The band gap and mean nearest-neighbour distance of 11 crystals that contain silicon were calculated with optB88-vdW, using VASP, and are collected in the table.

```json
[
  {"crystal": "NiPd2Si6", "structure": "Immm", "band gap (eV)": 0.000, "mean nearest-neighbour distance (Å)": 2.410},
  {"crystal": "SiGe", "structure": "P3m1", "band gap (eV)": 0.543, "mean nearest-neighbour distance (Å)": 2.406},
  {"crystal": "CaAl2Si2", "structure": "P-3m1", "band gap (eV)": 0.000, "mean nearest-neighbour distance (Å)": 2.615},
  {"crystal": "SiC", "structure": "zinc blende", "band gap (eV)": 1.550, "mean nearest-neighbour distance (Å)": 1.897},
  {"crystal": "GeSiC2", "structure": "R3m", "band gap (eV)": 0.499, "mean nearest-neighbour distance (Å)": 1.783},
  {"crystal": "W3MoSi8", "structure": "C2/m", "band gap (eV)": 0.000, "mean nearest-neighbour distance (Å)": 2.607},
  {"crystal": "NiRuSi2", "structure": "P4mm", "band gap (eV)": 0.000, "mean nearest-neighbour distance (Å)": 2.354},
  {"crystal": "SrAlSiH", "structure": "P3m1", "band gap (eV)": 0.730, "mean nearest-neighbour distance (Å)": 2.117},
  {"crystal": "NiIrSi2", "structure": "Pmm2", "band gap (eV)": 0.000, "mean nearest-neighbour distance (Å)": 2.377},
  {"crystal": "Ru4Si3Ge", "structure": "R3", "band gap (eV)": 0.152, "mean nearest-neighbour distance (Å)": 2.415},
  {"crystal": "Si2Bi2O7", "structure": "Fd-3m", "band gap (eV)": 2.816, "mean nearest-neighbour distance (Å)": 1.951}
]
```

The mean nearest-neighbour distance tends to fall as the band gap rises. Ru4Si3Ge and NiRuSi2 go against this: Ru4Si3Ge has the larger band gap (0.152 eV against 0.000 eV), yet its mean nearest-neighbour distance is larger (2.415 Å against 2.354 Å).

Likewise, SrAlSiH and GeSiC2 do not follow the pattern. SrAlSiH has the larger band gap, 0.730 eV against 0.499 eV. Its mean nearest-neighbour distance, however, is larger than the one obtained for GeSiC2: 2.117 Å compared with 1.783 Å. Splitting the table, the 3 crystals that contain nickel average 0.000 eV in band gap, while the others average 0.786 eV.